Summary of computed band gaps for crystals that contain boron

For 9 crystals that contain boron, the band gaps were calculated with PBEsol+D3(BJ) using SIESTA. The results are given in the table below. Prior to these calculations, the structures were relaxed with PBEsol. The mean atomic mass was not calculated but followed directly from the formula of each crystal.

| crystal | structure | mean atomic mass (u) | band gap (eV) |
|---|---|---|---|
| AlInB6N8 | Cm | 19.9 | 1.859 |
| LaBO3 | Pnma | 39.5 | 4.761 |
| AlB3N4 | Pm | 14.4 | 2.582 |
| Ga2BP3 | Imm2 | 40.5 | 0.693 |
| GaBSbP | P3m1 | 58.3 | 0.637 |
| AlB2N3 | I-4m2 | 15.1 | 3.020 |
| GaB2Sb3 | Cc | 76.1 | 0.431 |
| Al2B2SbAs3 | Cm | 52.8 | 0.000 |
| AlBAs2 | P-4m2 | 46.9 | 0.685 |

When the crystals were compared pairwise, the one with the higher mean atomic mass usually had the smaller band gap. Compared with AlB3N4, LaBO3 had a higher mean atomic mass (39.5 u against 14.4 u) but a larger band gap (4.761 eV against 2.582 eV), contrary to the trend.